# A table of mean nearest-neighbour distance, maximum zone-centre phonon frequency without LO shift and density for crystals of two elements

The mean nearest-neighbour distance, maximum zone-centre phonon frequency without LO shift and density given below for 10 crystals of two elements come from calculations with PET-OMat-S in UPET.

| crystal | structure | mean nearest-neighbour distance (Å) | max. phonon at Γ, no LO shift (cm⁻¹) | density (g/cm³) |
|---|---|---|---|---|
| NiB | CsCl type | 2.1765 | 317 | 7.271 |
| Si7Pb | R3m | 2.3960 | 482 | 3.716 |
| SiGe | Pmm2 | 2.4008 | 458 | 3.810 |
| Al3Ni2 | P-3m1 | 2.4394 | 376 | 4.772 |
| OsMo3 | Pm-3n | 2.5669 | 273 | 12.805 |
| NbV2 | P-3m1 | 2.7044 | 287 | 6.892 |
| NiAg3 | Pnnm | 2.7280 | 202 | 9.925 |
| In2Pt | antifluorite | 2.8003 | 127 | 10.430 |
| Zr2Rh | I4/mcm | 2.8087 | 206 | 7.850 |
| BaCd | CsCl type | 3.6993 | 80 | 5.321 |

The maximum zone-centre phonon frequency without LO shift tends to run against the density, being lower for most crystals whose density is higher. OsMo3 and BaCd run against this tendency. Although the density of OsMo3 is higher, 12.805 g/cm³ as against 5.321 g/cm³, its maximum zone-centre phonon frequency without LO shift (273 cm⁻¹) is higher than that of BaCd (80 cm⁻¹). The highest density in the table belongs to OsMo3, at 12.805 g/cm³, while Si7Pb has the lowest, at 3.716 g/cm³.